The following table contains calculated values: the maximum shift of a host atom, outward shift of the neighbours and maximum gap near the Fermi level of 10 silicon vacancies, obtained with PBE in VASP.

```
crystal,crystal structure,defect,max. shift of a host atom (Å),mean outward shift of neighbours (Å),max. gap near the Fermi level (eV)
Si11Ge,P3m1,"Si vacancy (site 1 of 11), cell of 47 atoms",0.677,0.42,0.50
SiC,P6_3mc,"Si vacancy (site 1 of 3), cell of 47 atoms",0.318,0.27,0.52
Si3Ge3N8,R3,"Si vacancy, cell of 27 atoms",0.303,0.17,1.85
SnSiO4,P-42_1m,"Si vacancy, cell of 23 atoms",0.204,0.15,1.95
Si2GeN4,I-42d,"Si vacancy, cell of 27 atoms",0.159,0.11,2.30
SiGeO4,P2_12_12,"Si vacancy, cell of 23 atoms",0.226,0.12,2.69
Mg2SiO4,spinel,"Si vacancy, cell of 27 atoms",0.716,0.68,2.72
Si5GeN8,Pm,"Si vacancy (site 4 of 5), cell of 27 atoms",0.161,0.09,3.16
TiSiO4,F-43m,"Si vacancy, cell of 23 atoms",0.028,-0.03,3.56
Al2SiO5,P-1,"Si vacancy (site 2 of 2), cell of 31 atoms",0.345,0.20,4.29
```

On the whole, the crystals with the larger outward shift of the neighbours are also those with the larger maximum shift of a host atom. Not every pair follows this pattern. For the Si vacancy in SiC the outward shift of the neighbours is 0.27 Å and for the Si vacancy in Al2SiO5 it is 0.20 Å, so the Si vacancy in SiC has the larger outward shift of the neighbours, yet the maximum shift of a host atom of the Si vacancy in SiC, 0.318 Å, is smaller than the 0.345 Å of the Si vacancy in Al2SiO5. The maximum shift of a host atom is largest for the Si vacancy in Mg2SiO4, at 0.716 Å, and smallest for the Si vacancy in TiSiO4, at 0.028 Å.